Crystals with the half-Heusler structure: calculated band gap and lattice parameter a

Calculations with rev-vdW-DF2 in CP2K provide the band gap and lattice parameter a of the 11 crystals with the half-Heusler structure compiled below.

```
crystal  band gap (eV)   a (Å)
ScPtSb            0.62  6.3898
ScNiSb            0.27  6.1106
ZrPdSi            0.82  6.0974
HfPdSi            0.73  6.0524
AlCuAg            0.00  5.9248
NbRuSi            0.00  5.9139
TiPdSi            0.85  5.8613
RuMoSi            0.00  5.8073
VRuSi             0.00  5.7104
AlCuRu            0.00  5.6764
TiNiSi            0.79  5.5542
```

Sorting the crystals by band gap does not produce any clear ordering in lattice parameter a. Averaged over the 3 crystals that contain palladium, the band gap is 0.80 eV. For the remaining crystals, the mean is 0.21 eV.